Point defects in crystals that contain sulfur and their distance to the site's neighbours and change in volume per atom

Listed below are 18 point defects in crystals that contain sulfur together with their distance to the site's neighbours and change in volume per atom. These values were obtained from calculations with PBEsol performed in VASP.

| crystal | crystal structure | defect | mean distance to neighbours (Å) | change in volume (%) |
|---|---|---|---|---|
| CaLi2GeSO3 | Cm | Ga-doped, cell of 32 atoms | 1.8495 | -0.2 |
| Lu2CdS4 | spinel | In-doped, cell of 28 atoms | 2.6328 | -0.2 |
| CdS | I4/mmm | Al-doped, +3% biaxial strain in the (001) plane, cell of 32 atoms | 2.5073 | -0.7 |
| Zn2TeS | R3m | Sb-doped, cell of 28 atoms | 2.5315 | -0.5 |
| HfSnSe2S2 | Cm | 12.5% Cl | 2.7565 | 1.0 |
| LiAlS2 | R3m | Mg-doped, cell of 28 atoms | 2.4751 | 1.2 |
| BaCSNCl | P2_1/m | 25% As | 1.6972 | 2.8 |
| Li2FeP2S6 | P312 | 5.56% Te | 2.4186 | 3.0 |
| ZnS | R3m | 5% Ga | 2.4217 | 1.2 |
| ZnHgSeS | Cm | 25% Au, −3% biaxial strain in the (10-10) plane | 2.5001 | 1.2 |
| Cd5Se2S3 | I-4m2 | 10% Ag | 2.5271 | -1.2 |
| MoCS | Cmc2_1 | P-doped, cell of 36 atoms | 1.7403 | 0.0 |
| ScS | rock salt | Te-doped, cell of 32 atoms | 2.7900 | 2.8 |
| Zn3CdSe2S2 | P3m1 | 8.33% In | 2.5908 | 2.9 |
| HgS | zinc blende | 6.25% Pb | 2.7859 | 1.9 |
| Ga4CdBi4S | Cm | Hg-doped, cell of 30 atoms | 2.8163 | 0.8 |
| Mg7CdTe2S6 | P3m1 | 4.76% Au | 2.6397 | -0.6 |
| GeSeS | Cc | 8.33% Sb | 2.6461 | -0.2 |

The values in the table gave no indication that the change in volume per atom depended on the distance to the site's neighbours in a systematic way. The crystals Li2FeP2S6 with 5.56% Te and ZnS with 5% Ga had nearly the same distance to the site's neighbours (2.4186 Å and 2.4217 Å) but clearly different values of change in volume per atom (3.0 % and 1.2 %).